Computed mean nearest-neighbour distance and surface energy for films with (110) faces

We ran PET-OMat-S in UPET on 12 films with (110) faces. What came out is the mean nearest-neighbour distance and surface energy you see in the table.

| crystal | crystal structure | film | mean nearest-neighbour distance (Å) | surface energy (J/m²) |
|---|---|---|---|---|
| AgPb(110) | CsCl type | 12.9 Å | 3.08 | 0.301 |
| Si2C(110) | Imma | 3.8 Å | 1.82 | 1.044 |
| VRu(110) | CsCl type | 8.4 Å | 2.53 | 2.196 |
| CoSi2(110) | fluorite | 9.5 Å | 2.30 | 1.637 |
| TaW3(110) | Fm-3m | 6.7 Å | 2.71 | 3.083 |
| TaNb3(110) | Fm-3m | 9.3 Å | 2.77 | 2.039 |
| AlFe2Si(110) | Heusler | 7.9 Å | 2.41 | 1.988 |
| AlCo(110) | CsCl type | 22.2 Å | 2.45 | 2.085 |
| In3AsP2(110) | P4mm | 8.5 Å | 2.57 | 0.279 |
| FeNi(110) | P4/mmm | 5.3 Å | 2.48 | 2.487 |
| Hf2Ni3Si4(110) | Cmce | 4.8 Å | 2.36 | 1.810 |
| TiRu(110) | CsCl type | 8.6 Å | 2.60 | 2.515 |

The mean nearest-neighbour distance runs from 1.82 Å for Si2C(110) up to 3.08 Å for AgPb(110). What about the surface energy and the mean nearest-neighbour distance? In this table I don't see a clear link between them.